### Calculated density of states near the Fermi level and maximum shift of a host atom for point defects in crystals that contain tin

Below are 11 point defects in crystals that contain tin. Their density of states near the Fermi level and maximum shift of a host atom come from r2SCAN+D3(BJ) calculations carried out in the unnamed code.

```
crystal      crystal structure                                                                     defect  DOS within 0.4 eV of the Fermi level (states/eV per atom)  max. shift of a host atom (Å)
Hf3SnSe8                 P-3m1                                               Hf vacancy, cell of 35 atoms                                                       0.41                          0.130
Ta2Sn3Se10                C2/m                          Se-on-Sn antisite (site 2 of 2), cell of 30 atoms                                                       0.23                          0.054
TaSn2Se4S2                P3m1                                 Se vacancy (site 2 of 4), cell of 35 atoms                                                       0.25                          0.659
TiPt2SnSe8                P3m1                          Ti-on-Pt antisite (site 1 of 2), cell of 36 atoms                                                       0.24                          0.097
ZrTaSn2Se8                P2/m                       Se vacancy (next to 2 Sn and 1 Ta), cell of 35 atoms                                                       0.17                          0.504
Ge2Sn3                    R-3m                                Sn vacancy (next to 4 Sn), cell of 29 atoms                                                       0.23                          0.615
SnO                     P4/nmm  O interstitial, +1.2% biaxial strain in the (001) plane, cell of 33 atoms                                                       0.00                          0.366
Nb2Sn2SeS7                P3m1                                  S vacancy (site 6 of 7), cell of 35 atoms                                                       0.30                          0.412
HfNb2SnS8                 P3m1                                  S vacancy (site 8 of 8), cell of 47 atoms                                                       0.33                          0.761
Si4Ge3Sn4C5                 Pm                                 Sn vacancy (site 1 of 4), cell of 31 atoms                                                       0.17                          0.302
CdSn5O6                   Pmm2                                  O vacancy (site 4 of 4), cell of 23 atoms                                                       0.11                          0.541
```

The density of states near the Fermi level and the maximum shift of a host atom vary here without a clear connection. The Hf vacancy in Hf3SnSe8 has the highest density of states near the Fermi level in the table, 0.41 states/eV per atom, and the O interstitial in SnO the lowest, 0.00 states/eV per atom. The 6 crystals that contain selenium have a mean density of states near the Fermi level of 0.27 states/eV per atom, the others one of 0.17 states/eV per atom.